A table of crystals that contain sulfur with their densities of states near the Fermi level

The table lists 13 crystals that contain sulfur with their densities of states near the Fermi level, calculated with PBEsol in Quantum ESPRESSO 7.5. The mean atomic mass needs no calculation beyond the formula itself.

```
crystal             DOS within 0.2 eV of the Fermi level (states/eV per atom)  mean atomic mass (u)
Cd3Te2S (P-3m1)                                                         0.296                104.08
BaCr2Sb2S (P4/mmm)                                                      0.441                 86.15
Re3S3N2 (P-62m)                                                         0.643                 85.35
ZnPbS2 (P-6m2)                                                          0.126                 84.17
La2HfCuS6 (Fm-3m)                                                       0.293                 71.22
HfSnS4 (R-3m)                                                           0.542                 70.91
ZrSnS2 (R-3m)                                                           0.562                 68.51
La2ZrCuS6 (Fm-3m)                                                       0.289                 62.50
La2TiCuS6 (Fm-3m)                                                       0.292                 58.16
Nb2S5 (P2/m)                                                            0.580                 49.44
CuS (Cccm)                                                              0.381                 47.80
CuS (C2/c)                                                              0.371                 47.80
LiMnAgS2 (I-4m2)                                                        0.285                 46.77
```

The density of states near the Fermi level ranges from 0.126 states/eV per atom for ZnPbS2 to 0.643 states/eV per atom for Re3S3N2. No clear link between mean atomic mass and density of states near the Fermi level can be seen in these values.